Mean nearest-neighbour distance and minimum optical phonon frequency of crystals that contain rhenium

The mean nearest-neighbour distance and minimum optical phonon frequency below were calculated for 11 crystals that contain rhenium with PBE, using VASP 6.6.1.

| crystal | structure | mean nearest-neighbour distance (Å) | min. optical phonon at Γ (cm⁻¹) |
|---|---|---|---|
| Ba2TlReO6 | Fm-3m | 2.218 | -217.55 |
| CaReH9 | P6_3/mmc | 1.768 | -169.76 |
| BaSrReSnO6 | P3m1 | 2.110 | -129.35 |
| AuReO4 | I4_1/a | 1.872 | -41.36 |
| CsReS4 | I4_1/amd | 2.441 | -28.39 |
| CsReSe4 | I4_1/amd | 2.572 | -25.26 |
| BaReH9 | P6_3/mmc | 1.797 | 54.66 |
| Ru2ReSi | Heusler | 2.624 | 58.74 |
| TiReSi | P-62m | 2.517 | 141.38 |
| V2RuRe | Heusler | 2.616 | 152.33 |
| TiRe2Mo | Heusler | 2.705 | 174.73 |

TiRe2Mo has the largest mean nearest-neighbour distance in the table, 2.705 Å, and CaReH9 the smallest mean nearest-neighbour distance, 1.768 Å. On the whole, the mean nearest-neighbour distance is larger where the minimum optical phonon frequency is higher. BaReH9 and Ba2TlReO6 are an exception. With 54.66 cm⁻¹ against -217.55 cm⁻¹, BaReH9 has the higher minimum optical phonon frequency, yet its mean nearest-neighbour distance of 1.797 Å is smaller than the 2.218 Å of Ba2TlReO6. In this table a negative frequency denotes an imaginary mode. Its presence means the structure is unstable as given.